Density, bulk modulus, mean nearest-neighbour distance and Poisson's ratio computed for crystals of space group I4/mmm

For 10 crystals of space group I4/mmm, the table gives the density, bulk modulus, mean nearest-neighbour distance and Poisson's ratio as calculated in VASP 6.6.1 at the r2SCAN level.

| crystal | density (g/cm³) | bulk modulus (GPa) | mean nearest-neighbour distance (Å) | Poisson's ratio |
|---|---|---|---|---|
| Cd | 8.39 | 52.35 | 2.921 | 0.40 |
| Ag2Te | 7.61 | 54.78 | 2.899 | 0.48 |
| Al2Cu | 4.59 | 110.95 | 2.611 | 0.39 |
| TaAl3 | 6.96 | 143.64 | 2.711 | 0.18 |
| Y2GaN3 | 6.01 | 161.80 | 2.175 | 0.22 |
| ThOs2Ge2 | 13.67 | 179.86 | 2.626 | 0.30 |
| Ti2N2O | 3.28 | 182.06 | 1.888 | 0.38 |
| FeO | 6.01 | 188.03 | 2.096 | 0.34 |
| YSc2N3 | 4.84 | 189.90 | 2.230 | 0.19 |
| CrSi2 | 5.16 | 217.35 | 2.446 | 0.16 |

The bulk modulus ranges from 52.35 GPa for Cd to 217.35 GPa for CrSi2. Crystals with a larger mean nearest-neighbour distance mostly have a lower bulk modulus. The tendency does not hold for CrSi2 and Ti2N2O. Although CrSi2 has a larger mean nearest-neighbour distance (2.446 Å against 1.888 Å), its bulk modulus of 217.35 GPa is higher than the 182.06 GPa of Ti2N2O. With a mean nearest-neighbour distance of 2.611 Å for Al2Cu and 2.626 Å for ThOs2Ge2, the two are close, yet their bulk moduli differ: 110.95 GPa against 179.86 GPa.